Using MACE 0.3.16 with MACE-MPA-0, we calculated the mean nearest-neighbour distance, Debye temperature, Young's modulus and longitudinal speed of sound of 8 crystals that contain hafnium. The table summarises these values.

| crystal | mean nearest-neighbour distance (Å) | elastic Debye temperature (K) | Young's modulus (GPa) | longitudinal speed of sound (km/s) |
|---|---|---|---|---|
| HfTi2C3 (P-3m1) | 2.213 | 729.05 | 455.4 | 8.062 |
| Hf3CN2 (I4/mmm) | 2.251 | 519.49 | 432.3 | 6.218 |
| ZrHfTi4N6 (C2/m) | 2.142 | 646.47 | 335.2 | 7.701 |
| HfTaN (Pmn2_1) | 2.199 | 355.45 | 253.5 | 4.960 |
| MgSc2HfO6 (R3) | 2.061 | 551.96 | 200.8 | 6.887 |
| Hf4TiSi2SnO16 (P-4m2) | 1.823 | 447.17 | 174.2 | 6.469 |
| Hf4NiPt3Ge4 (R3m) | 2.601 | 272.19 | 152.5 | 4.450 |
| Hf3SnSe8 (P2) | 2.610 | 189.39 | 51.1 | 3.185 |

HfTi2C3 has the highest Debye temperature of the table, 729.05 K. At the other end is Hf3SnSe8, with 189.39 K. Crystals with a higher longitudinal speed of sound mostly have a higher Debye temperature as well, although this is a tendency rather than a strict rule. An exception appears with Hf4TiSi2SnO16 and Hf3CN2. The Debye temperature of Hf4TiSi2SnO16 is lower (447.17 K, against 519.49 K for Hf3CN2), even though Hf4TiSi2SnO16 has the higher longitudinal speed of sound (6.469 km/s, against 6.218 km/s).